Entries: 10 crystals of space group Amm2. For each, estimated Vickers hardness and transverse speed of sound as calculated with MACE-MPA-0 (MACE).

```json
[
  {"crystal": "In4Sb3P", "estimated Vickers hardness (GPa)": 2.7, "transverse speed of sound (km/s)": 1.8},
  {"crystal": "Al2In4B2Sb3As5", "estimated Vickers hardness (GPa)": 2.9, "transverse speed of sound (km/s)": 1.9},
  {"crystal": "AlGaIn2Sb4", "estimated Vickers hardness (GPa)": 3.1, "transverse speed of sound (km/s)": 2.0},
  {"crystal": "Al2In2Sb3As", "estimated Vickers hardness (GPa)": 3.2, "transverse speed of sound (km/s)": 2.1},
  {"crystal": "GaIn3Sb2P2", "estimated Vickers hardness (GPa)": 3.2, "transverse speed of sound (km/s)": 2.1},
  {"crystal": "Al2In2SbAs3", "estimated Vickers hardness (GPa)": 3.7, "transverse speed of sound (km/s)": 2.3},
  {"crystal": "Al3InSb2As2", "estimated Vickers hardness (GPa)": 3.8, "transverse speed of sound (km/s)": 2.4},
  {"crystal": "Al2Ga2Sb3P", "estimated Vickers hardness (GPa)": 4.1, "transverse speed of sound (km/s)": 2.5},
  {"crystal": "AlGa3SbAs3", "estimated Vickers hardness (GPa)": 4.2, "transverse speed of sound (km/s)": 2.4},
  {"crystal": "Al2GaBP3N", "estimated Vickers hardness (GPa)": 6.2, "transverse speed of sound (km/s)": 3.6}
]
```

Crystals with a higher estimated Vickers hardness mostly have a higher transverse speed of sound as well. Counterexample: estimated Vickers hardness of AlGa3SbAs3 is higher than that of Al2Ga2Sb3P (4.2 GPa, 4.1 GPa), yet the transverse speed of sound of AlGa3SbAs3 is lower (2.4 km/s, 2.5 km/s). Range of transverse speed of sound: from 1.8 km/s for In4Sb3P to 3.6 km/s for Al2GaBP3N. The 7 crystals that contain indium average 2.1 km/s in transverse speed of sound. The others average 2.8 km/s.